Calculated transverse speed of sound, bulk modulus and volume per atom of crystals that contain nickel

For 11 crystals that contain nickel I computed transverse speed of sound, bulk modulus and volume per atom at the PET-OMat-S level in UPET. The table gives the values.

| crystal | transverse speed of sound (km/s) | bulk modulus (GPa) | volume per atom (Å³) |
|---|---|---|---|
| FeCoNi6B4 (Amm2) | 3.5 | 248.14 | 8.746 |
| Co3NiH4 (Pm-3m) | 3.1 | 206.26 | 6.363 |
| MnNi3Pt4 (P4mm) | 2.2 | 176.05 | 13.666 |
| FeCoNi (I4mm) | 2.5 | 171.26 | 11.116 |
| MgNi4Ge (P-6m2) | 2.3 | 149.67 | 12.117 |
| InNi2Cu (I4/mmm) | 2.5 | 143.21 | 13.290 |
| CoNiAs2 (Pmma) | 2.7 | 142.41 | 14.055 |
| FeNiGe2 (Pmn2_1) | 2.8 | 138.07 | 13.422 |
| FeNi5Pt2 (P4/mmm) | 2.8 | 131.09 | 12.187 |
| Y2NiSi3 (P-6m2) | 3.0 | 93.82 | 18.498 |
| CdNiS2 (R3m) | 1.5 | 65.56 | 20.434 |

Crystals with a larger volume per atom mostly have a lower bulk modulus. MnNi3Pt4 and FeNi5Pt2 are an exception. MnNi3Pt4 has the larger volume per atom (13.666 Å³ against 12.187 Å³). Yet its bulk modulus is higher, at 176.05 GPa against 131.09 GPa. Of all the crystals, FeCoNi6B4 has the highest bulk modulus, at 248.14 GPa, and CdNiS2 has the lowest, at 65.56 GPa.